**Crystals of space group P4mm, maximum atomic spin moment and density of states near the Fermi level**

We calculated maximum atomic spin moment and density of states near the Fermi level for 6 crystals of space group P4mm with LDA, running CP2K. The values follow. Before these calculations, all structures had been relaxed with rev-vdW-DF2.

```
crystal       max. spin moment of an atom (μB)  DOS within 0.2 eV of the Fermi level (states/eV per atom)
Mg2Mn2Te2SeS                              4.79                                                        0.2
MnZnO2                                    3.87                                                        0.2
Fe2AsCl                                   2.48                                                        0.4
Fe2PCl                                    2.34                                                        0.6
CoNiBi2O6                                 0.00                                                        0.7
Fe2TeSe                                   2.18                                                        0.8
```

Broadly, maximum atomic spin moment falls as density of states near the Fermi level rises. An exception is Fe2TeSe. Its density of states near the Fermi level, 0.8 states/eV per atom, is higher than that of CoNiBi2O6, 0.7 states/eV per atom, but its maximum atomic spin moment, 2.18 μB, is larger than the 0.00 μB of CoNiBi2O6. For the 3 crystals that contain iron, the density of states near the Fermi level averages 0.6 states/eV per atom. The remaining crystals average 0.4 states/eV per atom.